## Volume per atom, effective electron mass and band gap across crystals that contain gallium

This table covers 7 crystals that contain gallium. Its columns give the volume per atom, effective electron mass and band gap, computed with PBEsol using the unnamed plane-wave code.

| crystal | structure | volume per atom (Å³) | electron mass (mₑ) | band gap (eV) |
|---|---|---|---|---|
| AlGa4As4P | Cm | 22.16 | 0.1 | 0.9 |
| Al4Ga4As5P3 | Pm | 21.78 | 0.1 | 1.0 |
| AlGaP2S8 | C2 | 21.72 | 0.7 | 1.8 |
| Ga10SbAs2P7 | Pm | 21.35 | 0.1 | 0.5 |
| Li2Ga2SeS3 | C2 | 20.48 | 0.3 | 2.7 |
| LuAlGa2O6 | Cm | 11.77 | 0.3 | 2.4 |
| Sc2AlGaO6 | Cm | 10.90 | 0.6 | 2.9 |

Put the band gap next to the volume per atom. Where the band gap is larger, the volume per atom is mostly smaller. Al4Ga4As5P3 and Ga10SbAs2P7 break the pattern. The band gap of Al4Ga4As5P3 is larger: 1.0 eV against 0.5 eV. But its volume per atom is larger: 21.78 Å³ against 21.35 Å³. In the table, AlGa4As4P has the largest volume per atom. That value is 22.16 Å³. At the other end sits Sc2AlGaO6, with 10.90 Å³. Take the 4 crystals that contain phosphorus as one group. Their volume per atom averages 21.75 Å³. Everything else averages 14.38 Å³.